# Table of maximum shift of a host atom and maximum gap near the Fermi level for point defects in crystals that contain selenium

For 9 point defects in crystals that contain selenium the maximum shift of a host atom and maximum gap near the Fermi level were computed with PBE, using Quantum ESPRESSO, and the results are listed below.

| crystal | crystal structure | defect | max. shift of a host atom (Å) | max. gap near the Fermi level (eV) |
|---|---|---|---|---|
| MoSeS | – | Se-on-S antisite, sheet, cell of 36 atoms | 0.05 | 1.58 |
| Cd2SeS | Cm | O interstitial, cell of 25 atoms | 0.56 | 0.64 |
| NaCrSeS | R3m | S vacancy, cell of 27 atoms | 0.17 | 0.48 |
| Zn2TeSe | P3m1 | Zn vacancy (next to 1 Se and 3 Te), cell of 35 atoms | 0.24 | 0.48 |
| Mg2Cd2SeS3 | Cmmm | O interstitial, −1% biaxial strain in the (010) plane, cell of 33 atoms | 0.70 | 0.82 |
| ZnSe | wurtzite | C interstitial, cell of 37 atoms | 1.09 | 0.53 |
| Mg2BeSeS2 | P3m1 | Se-on-S antisite (next to 3 Be and 1 Mg), cell of 24 atoms | 0.12 | 2.51 |
| GeSe | R3m | O interstitial, cell of 33 atoms | 0.84 | 0.51 |
| LiCrSeS | R3m | S vacancy, cell of 27 atoms | 0.33 | 0.44 |

The maximum gap near the Fermi level does not say much about the maximum shift of a host atom here. The two do not follow any clear pattern. Among the crystals, 6 contain sulfur. Their average maximum shift of a host atom is 0.32 Å, against 0.72 Å for the rest of the table.